### Ionisation energy and surface energy across a set of films that contain carbon

For 10 films that contain carbon, we collect here the ionisation energy and surface energy as calculated with PBE using VASP.

| crystal | crystal structure | film | ionisation energy (eV) | surface energy (J/m²) |
|---|---|---|---|---|
| SiCO4(010) | Cc | 7.8 Å | 8.5 | -0.11 |
| Si6GeC(11-20) | P3m1 | 7.4 Å | 5.0 | 0.70 |
| NaC(110) | I4_1/acd | 12.0 Å | 4.9 | 0.43 |
| Si2GeC(010) | Cm | 8.6 Å | 4.9 | 0.93 |
| Al2CS(11-20) | R-3m | 6.4 Å | 4.7 | 1.41 |
| GeSn4C3(11-20) | P3m1 | 9.4 Å | 4.5 | 0.79 |
| Al2TeC(11-20) | R3m | 5.5 Å | 4.3 | 0.67 |
| SiPbC2(11-20) | R3m | 6.8 Å | 3.8 | 0.26 |
| TiC(110) | zinc blende | 11.7 Å | 3.5 | 1.88 |
| Cs2PdC2(11-20) | P-3m1 | 11.5 Å | 2.2 | 0.22 |

The highest ionisation energy in the table belongs to SiCO4(010) (8.5 eV), and the lowest to Cs2PdC2(11-20) (2.2 eV). The ionisation energy does not follow the surface energy in any clear way across this set. The 4 crystals that contain silicon have a mean ionisation energy of 5.5 eV, compared with 4.0 eV for the rest.